## Data on density of states near the Fermi level and defect formation energy for point defects in crystals that contain nitrogen

This table gives the density of states near the Fermi level and defect formation energy of 8 point defects in crystals that contain nitrogen. Every value was computed with LDA using Quantum ESPRESSO 7.5.

```
crystal    crystal structure                                              defect  DOS within 0.4 eV of the Fermi level (states/eV per atom)  defect formation energy (eV)
ScN                rock salt                         N vacancy, cell of 31 atoms                                                        0.2                         4.011
Li5ScTeN2             P4/mmm                   Sc interstitial, cell of 37 atoms                                                        0.2                        -0.780
ZrN                NiAs type                        Zr vacancy, cell of 35 atoms                                                        0.3                         0.635
HfN                rock salt                        Hf vacancy, cell of 31 atoms                                                        0.3                        -1.536
TaMoN2                 P-3m1                        Ta vacancy, cell of 35 atoms                                                        0.3                         1.994
TaNbCN                   R3m                    B interstitial, cell of 29 atoms                                                        0.3                         3.646
ZrTiN2                P4/mmm                        Ti vacancy, cell of 31 atoms                                                        0.4                         3.404
WMoN2                   Pmm2  N vacancy (next to 2 Mo and 4 W), cell of 31 atoms                                                        0.4                         0.789
```

At 4.011 eV, the defect formation energy of the N vacancy in ScN is the highest listed. The Hf vacancy in HfN sits at the other end with -1.536 eV. Between defect formation energy and density of states near the Fermi level, the table shows no evident link.

All defects are neutral. Their energies refer to atoms exchanged with the pure elements.